Here I have collected lattice parameter c and density of states near the Fermi level for 12 crystals of space group Cmmm that contain nitrogen. All values were calculated with r2SCAN, using the unnamed code.

```
crystal	c (Å)	DOS within 0.2 eV of the Fermi level (states/eV per atom)
Ti4CN3	3.00	0.362
Ti3NbN4	3.02	0.423
ZrTi3N4	3.07	0.426
Hf2TaN	3.07	0.396
Hf2NbN	3.09	0.463
HfW2N	3.09	0.657
HfMo2N	3.12	0.721
Hf2TiN	3.13	0.583
ZrHf2NbN4	3.19	0.361
Zr3NbN4	3.22	0.380
Zr3HfN4	3.23	0.327
ZrHfN	3.28	0.411
```

ZrHfN has the largest lattice parameter c here, at 3.28 Å, and Ti4CN3 the smallest, at 3.00 Å. Across these crystals, the lattice parameter c does not follow the density of states near the Fermi level in any obvious way.